Calculated change in volume per atom and maximum gap near the Fermi level of point defects in crystals that contain aluminium

For 16 point defects in crystals that contain aluminium, the change in volume per atom and maximum gap near the Fermi level were calculated with r2SCAN, using the unnamed plane-wave code. The values are given in the table below.

```
crystal	crystal structure	defect	change in volume (%)	max. gap near the Fermi level (eV)
AlN	wurtzite	S-doped, cell of 48 atoms	3.261	4.62
ScAl2InO6	R3	Ti-doped, cell of 40 atoms	2.007	4.06
Sc2AlGaO6	R3	Sn-doped, cell of 40 atoms	2.312	3.49
GaAlN2	Cm	16.7% Sn	4.807	2.55
Al4GaInN6	Cm	C-doped, cell of 48 atoms	0.745	1.93
AlAgO2	R-3m	Cd-doped, cell of 28 atoms	4.370	1.89
Al2AsP	Pm	Te-doped, cell of 48 atoms	0.712	1.61
AlP	zinc blende	V-doped, cell of 54 atoms	0.164	1.16
Al3Ga2Sb5	C2	Si-doped, cell of 30 atoms	0.617	1.09
Al6GaP7	Cm	Ti-doped, cell of 42 atoms	0.601	1.05
AlGaCu2S4	I-42m	25% Zn	3.981	0.85
Zn2AlCuS4	I-42m	Ti-doped, cell of 40 atoms	0.664	0.78
Al3In4Sb7	Cm	Ge-doped, cell of 42 atoms	-0.971	0.74
AlGa3In2N6	P3m1	O-doped, cell of 48 atoms	0.630	0.51
Al2Ga4SbAs5	Pm	Ge-doped, cell of 48 atoms	-1.045	0.51
AlGa2InSb4	Pmm2	6.25% Ge	-1.387	0.46
```

A larger maximum gap near the Fermi level tends to go with a larger change in volume per atom in this table. An exception is found in Ti-doped ScAl2InO6 and Cd-doped AlAgO2: Ti-doped ScAl2InO6 has the larger maximum gap near the Fermi level of the two (4.06 eV against 1.89 eV), yet its change in volume per atom is smaller than that of Cd-doped AlAgO2 (2.007 % against 4.370 %). C-doped Al4GaInN6 and AlGaCu2S4 with 25% Zn constitute a further counterexample. The larger maximum gap near the Fermi level is obtained for C-doped Al4GaInN6, at 1.93 eV compared with 0.85 eV for AlGaCu2S4 with 25% Zn. Nevertheless, the change in volume per atom of C-doped Al4GaInN6 (0.745 %) is smaller than the 3.981 % calculated for AlGaCu2S4 with 25% Zn. The change in volume per atom ranges from -1.387 % for AlGa2InSb4 with 6.25% Ge to 4.807 % for GaAlN2 with 16.7% Sn.